Calculated surface energy, density of states near the Fermi level and mean nearest-neighbour distance of films that contain tin

The values in this table are calculated surface energy, density of states near the Fermi level and mean nearest-neighbour distance for 15 films that contain tin, obtained with PBEsol as implemented in the unnamed plane-wave code.

```
crystal             crystal structure    film  surface energy (J/m²)  DOS within 0.2 eV of the Fermi level (states/eV per atom)  mean nearest-neighbour distance (Å)
Ti3Sn(110)                      Fm-3m   4.6 Å                  1.597                                                        1.4                                2.654
CoCuSn2(10-10)                  P-3m1  10.3 Å                  1.247                                                        0.7                                2.519
Ni3Sn2(100)                      Pnma  10.6 Å                  1.572                                                        0.7                                2.506
MnNi2Sn(110)                  Heusler   8.4 Å                  1.481                                                        0.6                                2.503
Ni3Sn4(001)                      C2/m  15.0 Å                  1.080                                                        0.6                                2.547
CoCu2Au3Sn6(10-10)              P-3m1  10.8 Å                  0.871                                                        0.5                                2.611
Y2Al3SiSn(010)                     Cm   8.2 Å                  1.244                                                        0.5                                2.721
CuSn(10-10)                 NiAs type   3.6 Å                  0.812                                                        0.5                                2.529
CoCuSn4(101)                   P4/mmm  14.4 Å                  0.682                                                        0.5                                2.647
AuSn(10-10)                 NiAs type  11.3 Å                  0.718                                                        0.5                                2.788
Cu2AuSn3(110)                    C2/m   8.2 Å                  0.922                                                        0.5                                2.600
GeSn3C2(11-20)                   P3m1   5.6 Å                  0.713                                                        0.5                                2.147
CuAuSn2(10-10)                  P-3m1  11.0 Å                  0.824                                                        0.4                                2.643
SnTeSe(11-20)                    P3m1   6.2 Å                  0.405                                                        0.3                                2.690
Si3Ge3Sn2C2(11-20)                R3m   7.5 Å                  0.636                                                        0.3                                2.140
```

Where the surface energy is higher, the density of states near the Fermi level is mostly higher too. CuAuSn2(10-10) departs from this pattern relative to CoCuSn4(101). Its surface energy is higher, 0.824 J/m² against 0.682 J/m², while its density of states near the Fermi level is lower, 0.4 states/eV per atom against 0.5 states/eV per atom. The highest surface energy in the table belongs to Ti3Sn(110), at 1.597 J/m², and the lowest to SnTeSe(11-20), at 0.405 J/m².